This page collects calculated volume per atom, maximum zone-centre phonon frequency without LO shift and density for 11 crystals that contain molybdenum. The calculations were carried out in MACE 0.3.16 at the MACE-MPA-0 level. Mean atomic masses are taken from the formulas and are not results of the calculations.

```json
[
  {"crystal": "Ag3Mo (Fm-3m)", "volume per atom (Å³)": 17.8, "max. phonon at Γ, no LO shift (cm⁻¹)": 153, "density (g/cm³)": 9.81, "mean atomic mass (u)": 104.9},
  {"crystal": "MgMo (CsCl type)", "volume per atom (Å³)": 17.4, "max. phonon at Γ, no LO shift (cm⁻¹)": 286, "density (g/cm³)": 5.75, "mean atomic mass (u)": 60.1},
  {"crystal": "NiMo2 (fluorite)", "volume per atom (Å³)": 15.7, "max. phonon at Γ, no LO shift (cm⁻¹)": 136, "density (g/cm³)": 8.82, "mean atomic mass (u)": 83.5},
  {"crystal": "Pt3Ir5WMo7 (Pm)", "volume per atom (Å³)": 15.0, "max. phonon at Γ, no LO shift (cm⁻¹)": 218, "density (g/cm³)": 16.60, "mean atomic mass (u)": 150.1},
  {"crystal": "NiMo3 (Cu3Au type)", "volume per atom (Å³)": 14.4, "max. phonon at Γ, no LO shift (cm⁻¹)": 203, "density (g/cm³)": 9.96, "mean atomic mass (u)": 86.6},
  {"crystal": "TaNb2Co8Mo (R3m)", "volume per atom (Å³)": 12.6, "max. phonon at Γ, no LO shift (cm⁻¹)": 319, "density (g/cm³)": 10.24, "mean atomic mass (u)": 77.8},
  {"crystal": "HfTi2MoO8 (P422)", "volume per atom (Å³)": 10.6, "max. phonon at Γ, no LO shift (cm⁻¹)": 677, "density (g/cm³)": 6.50, "mean atomic mass (u)": 41.5},
  {"crystal": "HfWMo2N4 (P3m1)", "volume per atom (Å³)": 10.6, "max. phonon at Γ, no LO shift (cm⁻¹)": 565, "density (g/cm³)": 12.00, "mean atomic mass (u)": 76.3},
  {"crystal": "HfMo5N6 (P-31m)", "volume per atom (Å³)": 10.3, "max. phonon at Γ, no LO shift (cm⁻¹)": 623, "density (g/cm³)": 9.93, "mean atomic mass (u)": 61.9},
  {"crystal": "WMo3N4 (P-3m1)", "volume per atom (Å³)": 9.9, "max. phonon at Γ, no LO shift (cm⁻¹)": 616, "density (g/cm³)": 11.03, "mean atomic mass (u)": 66.0},
  {"crystal": "RuMoN2 (P-3m1)", "volume per atom (Å³)": 9.8, "max. phonon at Γ, no LO shift (cm⁻¹)": 473, "density (g/cm³)": 9.50, "mean atomic mass (u)": 56.3}
]
```

- In general, the maximum zone-centre phonon frequency without LO shift is lower where the volume per atom is larger.
- This does not hold for every pair. HfTi2MoO8 has a larger volume per atom than RuMoN2 (10.6 Å³ against 9.8 Å³), but a higher maximum zone-centre phonon frequency without LO shift (677 cm⁻¹ against 473 cm⁻¹).
- Likewise, MgMo is found to have a larger volume per atom than NiMo3 (17.4 Å³ and 14.4 Å³, respectively), yet a maximum zone-centre phonon frequency without LO shift that is higher (286 cm⁻¹ and 203 cm⁻¹).
- The mean volume per atom is 10.2 Å³ for the 4 crystals that contain nitrogen and 14.8 Å³ for all others.